### Computed effective hole mass and minimum direct gap across crystals that contain scandium

For 13 crystals that contain scandium, the effective hole mass and minimum direct gap were calculated with PBE, using VASP, and the results are collected in the table. The structures used here had been relaxed beforehand with a different method, PBEsol. Unlike the other columns, the mean atomic mass needs no calculation. It is fixed by the chemical formula.

\begin{tabular}{lrrrr}
\hline
crystal & structure & hole mass (mₑ) & minimum direct gap (eV) & mean atomic mass (u) \\
\hline
YSc2In2N5 & R3m & 0.423 & 1.2 & 47.8 \\
ScGa2InO6 & R3 & 2.109 & 3.0 & 39.5 \\
ScBN2 & R3m & 2.655 & 2.6 & 20.9 \\
ScB4N5 & R3m & 0.756 & 2.1 & 15.8 \\
YScAlN3 & I4mm & 0.403 & 0.5 & 33.8 \\
Sc3InN4 & C2/m & 0.598 & 1.4 & 38.2 \\
Sc2InBN4 & R-3m & 0.710 & 2.0 & 33.9 \\
BaSc2Si2O8 & P-3 & 5.834 & 4.8 & 31.6 \\
ScInN2 & R-3m & 0.412 & 2.6 & 46.9 \\
Sc2ReO5 & P4/n & 1.731 & 0.7 & 44.5 \\
Sc2AlInN4 & Pmmm & 0.385 & 0.9 & 36.0 \\
ScGa5N6 & R3 & 0.550 & 2.3 & 39.8 \\
Sc2GaN3 & I4/mmm & 0.346 & 0.5 & 33.6 \\
\hline
\end{tabular}

Of all crystals in the table, BaSc2Si2O8 has the largest effective hole mass, at 5.834 mₑ, and Sc2GaN3 the smallest, at 0.346 mₑ. The effective hole mass and the minimum direct gap move mostly in the same direction: a larger effective hole mass usually goes with a larger minimum direct gap.

Sc2ReO5 and ScInN2 go against this tendency: Sc2ReO5 has the larger effective hole mass (1.731 mₑ against 0.412 mₑ), yet its minimum direct gap is smaller, 0.7 eV against 2.6 eV. Averaged over the 3 crystals that contain oxygen, the effective hole mass is 3.225 mₑ, and over the remaining ones it is 0.724 mₑ.

Not all of the crystals here are known to be makeable. Some exist only on paper, and the calculations do not settle the question.